Table of density of states near the Fermi level and defect formation energy for point defects in crystals that contain aluminium

For each of 17 point defects in crystals that contain aluminium, the table records the density of states near the Fermi level and defect formation energy as calculated with PBE in CP2K.

| crystal | crystal structure | defect | DOS within 0.4 eV of the Fermi level (states/eV per atom) | defect formation energy (eV) |
|---|---|---|---|---|
| ZrHfAl4C5 | R3m | Al vacancy (site 1 of 4), cell of 32 atoms | 0.268 | 6.10 |
| Ti2AlC | P6_3/mmc | Al-on-C antisite, cell of 32 atoms | 0.488 | 6.02 |
| AlPtMo6 | Pm-3 | Al vacancy, cell of 31 atoms | 0.796 | 3.67 |
| Hf4Al2CN | P-3m1 | Al vacancy, cell of 31 atoms | 0.416 | 3.17 |
| TaNbAl6 | C2/m | Nb-on-Al antisite (next to 8 Al, 1 Nb and 3 Ta), cell of 24 atoms | 0.324 | 1.67 |
| NaAlGe | P4/nmm | Na vacancy, cell of 23 atoms | 0.184 | 0.90 |
| TiAl4Cu | Cmmm | Al-on-Cu antisite, cell of 24 atoms | 0.527 | 0.71 |
| BaAl4 | Immm | Al vacancy (4-fold site), −3% biaxial strain in the (100) plane, cell of 24 atoms | 0.316 | 0.69 |
| AlRhRu | I4mm | Ru vacancy, cell of 26 atoms | 1.093 | 0.68 |
| Ti2TaAl8Ru | Amm2 | Ta-on-Ti antisite (site 2 of 2), cell of 36 atoms | 0.500 | 0.64 |
| CaAl2 | cubic Laves | Al-on-Ca antisite, cell of 24 atoms | 0.504 | 0.63 |
| Ta3Al5 | P4/mmm | Ta vacancy (site 3 of 3), cell of 31 atoms | 0.379 | 0.27 |
| AlInSbAs | R3m | In-on-Al antisite, cell of 28 atoms | 0.068 | 0.10 |
| Al3Ag | P-1 | Al-on-Ag antisite, cell of 32 atoms | 0.347 | 0.04 |
| Zr10Al6O | P-31m | Al-on-Zr antisite (site 3 of 3), cell of 34 atoms | 0.810 | −0.15 |
| Al2Mo | P4/mmm | Al-on-Mo antisite, cell of 36 atoms | 0.406 | −0.45 |
| AlGa5Ru6 | Pmmm | Al-on-Ga antisite (site 1 of 3), cell of 24 atoms | 0.791 | −0.76 |

The defect formation energy ranges from −0.76 eV for the Al-on-Ga antisite in AlGa5Ru6 to 6.10 eV for the Al vacancy in ZrHfAl4C5. Sorting the crystals by density of states near the Fermi level leaves the defect formation energy without any clear pattern. The Al vacancy in AlPtMo6 and the Al-on-Ga antisite in AlGa5Ru6 have almost the same density of states near the Fermi level (0.796 states/eV per atom and 0.791 states/eV per atom), but their defect formation energies differ clearly: 3.67 eV against −0.76 eV.